### Table of band gap, density, formation energy and volume per atom for crystals of three elements

Below are the band gap, density, formation energy and volume per atom of 12 crystals of three elements, all calculated with HSE06 using VASP.

<table>
<tr><th>crystal</th><th>structure</th><th>band gap (eV)</th><th>density (g/cm³)</th><th>formation energy (eV/atom)</th><th>volume per atom (Å³)</th></tr>
<tr><td>ZnP2C</td><td>I-42d</td><td>1.58</td><td>2.3</td><td>0.50</td><td>24.87</td></tr>
<tr><td>ZnGeAs2</td><td>I-42d</td><td>1.02</td><td>5.3</td><td>−0.25</td><td>22.73</td></tr>
<tr><td>SiSn5N8</td><td>Pm</td><td>1.89</td><td>5.7</td><td>0.10</td><td>15.24</td></tr>
<tr><td>Cd5HgSe6</td><td>P31m</td><td>1.26</td><td>5.9</td><td>−0.68</td><td>29.13</td></tr>
<tr><td>AlTlSe2</td><td>I4/mcm</td><td>1.10</td><td>6.0</td><td>−0.86</td><td>26.74</td></tr>
<tr><td>TlAgS2</td><td>I-42d</td><td>0.56</td><td>6.1</td><td>−0.21</td><td>25.74</td></tr>
<tr><td>TlPbBr3</td><td>Pnma</td><td>3.41</td><td>6.2</td><td>−1.03</td><td>35.02</td></tr>
<tr><td>In6AsN5</td><td>P31m</td><td>0.43</td><td>6.7</td><td>0.05</td><td>17.11</td></tr>
<tr><td>BaSrPb4</td><td>P2/m</td><td>0.00</td><td>8.0</td><td>−0.50</td><td>36.49</td></tr>
<tr><td>CaHfN2</td><td>I4_1/amd</td><td>1.08</td><td>8.0</td><td>−1.59</td><td>12.80</td></tr>
<tr><td>Pb3TeSe2</td><td>P2/m</td><td>0.61</td><td>8.1</td><td>−0.55</td><td>31.11</td></tr>
<tr><td>IrSbSe</td><td>P2_13</td><td>1.94</td><td>11.0</td><td>−0.68</td><td>19.75</td></tr>
</table>

Of the crystals in the table, BaSrPb4 has the largest volume per atom, at 36.49 Å³, and CaHfN2 has the smallest volume per atom, at 12.80 Å³. The volume per atom does not follow the formation energy in any clear way here. I split the table into the 3 crystals that contain nitrogen and the others. The mean volume per atom is 15.05 Å³ in the first group and 27.95 Å³ in the second.